The table below lists the density, lattice parameter c and mean nearest-neighbour distance of 6 crystals of space group I4_1/a, as they were calculated with TM in VASP 6.6.1. The mean atomic mass was not a result of the calculations. It followed directly from the formula.

| crystal | mean atomic mass (u) | density (g/cm³) | c (Å) | mean nearest-neighbour distance (Å) |
|---|---|---|---|---|
| LaNbO4 | 49.3 | 5.842 | 11.5634 | 1.9774 |
| LuNbS4 | 66.0 | 5.028 | 13.6058 | 2.3775 |
| LaNbSe4 | 91.3 | 5.393 | 15.0852 | 2.5235 |
| ZrHfO4 | 55.6 | 8.283 | 10.4017 | 2.0609 |
| LaNbS4 | 60.0 | 4.054 | 14.4004 | 2.4002 |
| AuSn4 | 134.4 | 9.010 | 12.9979 | 2.8739 |

Among the crystals of the table, LaNbSe4 had the largest lattice parameter c, at 15.0852 Å, and ZrHfO4 the smallest, at 10.4017 Å. The density and the lattice parameter c largely ran against each other: a higher density usually came with a smaller lattice parameter c. One exception was LaNbSe4: its density was higher than that of LuNbS4 (5.393 g/cm³ against 5.028 g/cm³), yet its lattice parameter c, 15.0852 Å, was larger than the 13.6058 Å of LuNbS4. The lattice parameter c increased step by step along the series LaNbO4 11.5634 Å, LaNbS4 14.4004 Å, LaNbSe4 15.0852 Å, in which one element moved down its group and nothing else changed.